For 14 crystals that contain niobium, the elastic constant C33, transverse speed of sound and longitudinal speed of sound were calculated with the unnamed code at the PBEsol level and are given in the table. Values of the mean atomic mass follow from the composition and were not obtained from the calculations.

```
crystal            C33 (GPa)  transverse speed of sound (km/s)  mean atomic mass (u)  longitudinal speed of sound (km/s)
TiNbN2 (P4/nmm)          677                             5.013                 42.20                                8.86
ZrNb3N4 (P-6m2)          651                             4.897                 53.25                                8.41
NbVO4 (I4_1md)           379                             4.415                 34.64                                8.29
NbSi2 (P6_222)           469                             5.104                 49.69                                8.21
NbMo2N3 (I4/mmm)         407                             3.942                 54.47                                7.63
ZrHfNb2N4 (P-6m2)        601                             4.205                 63.94                                7.40
NbMo2 (P-3m1)            340                             3.243                 94.94                                6.25
Nb2SbC (P6_3/mmc)        284                             3.082                 79.90                                5.90
NbAlNiRu (P4mm)          252                             2.785                 69.91                                5.87
TaNb2Mo3 (P4/mmm)        418                             2.864                109.10                                5.69
NbGaRhRu (P4mm)          284                             2.717                 91.65                                5.64
NbAl2W5 (P-4m2)          483                             3.141                133.26                                5.55
TiNbPtRu (P4mm)          339                             2.595                109.23                                5.35
NbCu (NiAs type)         240                             2.095                 78.23                                5.14
```

A higher elastic constant C33 usually goes together with a higher transverse speed of sound in this table. The trend is broken by NbAl2W5 and NbVO4. With 483 GPa, NbAl2W5 has a higher elastic constant C33 than NbVO4 with 379 GPa, but the transverse speed of sound of NbAl2W5 (3.141 km/s) is lower than that of NbVO4 (4.415 km/s). TaNb2Mo3 and NbMo2 also deviate from the trend: TaNb2Mo3 has the higher elastic constant C33 (418 GPa against 340 GPa), but its transverse speed of sound is lower (2.864 km/s against 3.243 km/s).